**Minimum direct gap, surface energy and electron affinity of films with (001) faces**

The table lists 9 films with (001) faces with their minimum direct gap, surface energy and electron affinity. We calculate all values with r2SCAN in VASP 6.6.1.

```
crystal	crystal structure	film	minimum direct gap (eV)	surface energy (J/m²)	electron affinity (eV)
MgO(001)	rock salt	12.6 Å	4.325	1.1	1.125
MgF2(001)	rutile	6.0 Å	7.179	1.1	1.506
Na4ZnCdS4(001)	I222	16.3 Å	2.745	0.3	2.320
CsAgCl2(001)	Cmcm	11.1 Å	3.272	0.2	2.400
PbS(001)	rock salt	6.0 Å	2.116	0.1	2.540
Pb2TeSe(001)	C2/m	14.5 Å	0.831	0.3	3.417
MgInBr3(001)	Pnma	15.1 Å	2.596	0.1	3.607
MgNb2S4(001)	Pnnm	8.4 Å	0.166	1.6	4.178
NaIO4(001)	I4_1/a	5.9 Å	3.132	0.2	5.526
```

Crystals with a larger minimum direct gap mostly have a smaller electron affinity. An exception is NaIO4(001) against PbS(001). Its minimum direct gap is larger (3.132 eV against 2.116 eV), yet its electron affinity is larger (5.526 eV against 2.540 eV). NaIO4(001) has the largest electron affinity in the table, at 5.526 eV. MgO(001) has the smallest, at 1.125 eV.